Listed here are 14 crystals that contain aluminium with their band gap and effective electron mass. These are calculated values, obtained with PBE in SIESTA 5.4.2, not measurements. All structures were first relaxed with r2SCAN. Only then were the listed properties calculated, with a different method. Unlike the other columns, the mean atomic mass was not calculated but simply taken from the formula.

```
crystal                    band gap (eV)  mean atomic mass (u)  electron mass (mₑ)
Al5InSb5As (Cm)                    0.685                    78                 0.1
La3AlO6 (Cm)                       3.065                    54                 0.7
Al4As3P (Pmm2)                     1.338                    45                 0.3
LaAlO3 (cubic perovskite)          3.499                    43                 0.5
Sc6AlIn3N10 (Amm2)                 0.450                    39                 0.3
AlGaS3 (Cc)                        2.320                    39                 0.4
AlInO3 (R-3c)                      2.245                    38                 0.3
Sc3AlInN5 (Cmcm)                   0.471                    35                 0.3
SrZrAl2O6 (P4/mmm)                 1.709                    33                 0.6
Sc2Al2InN5 (C2/m)                  1.410                    33                 0.5
Sc6Al3InN10 (Amm2)                 0.351                    30                 0.2
AlInB2N4 (Pm)                      0.993                    27                 0.4
ScAlO3 (R3c)                       4.665                    24                 3.3
AlB2PN2 (I-4m2)                    1.169                    18                 0.4
```

Of the crystals listed, ScAlO3 has the largest band gap, at 4.665 eV, and Sc6Al3InN10 has the smallest band gap, at 0.351 eV. The band gap and the effective electron mass tend to go together here. Where the band gap is larger, the effective electron mass is mostly larger as well. AlInO3 and AlInB2N4 show an exception. The band gap is larger for AlInO3 (2.245 eV, against 0.993 eV for AlInB2N4), yet the effective electron mass of AlInO3 is smaller: 0.3 mₑ against 0.4 mₑ. Another case that does not follow the tendency involves AlGaS3 and Sc2Al2InN5. With 2.320 eV, the band gap of AlGaS3 is larger than the 1.410 eV of Sc2Al2InN5, while the effective electron mass of AlGaS3 is smaller, 0.4 mₑ against 0.5 mₑ. For the 5 crystals that contain oxygen, the mean band gap comes to 3.037 eV. The remaining crystals give a mean of 1.021 eV.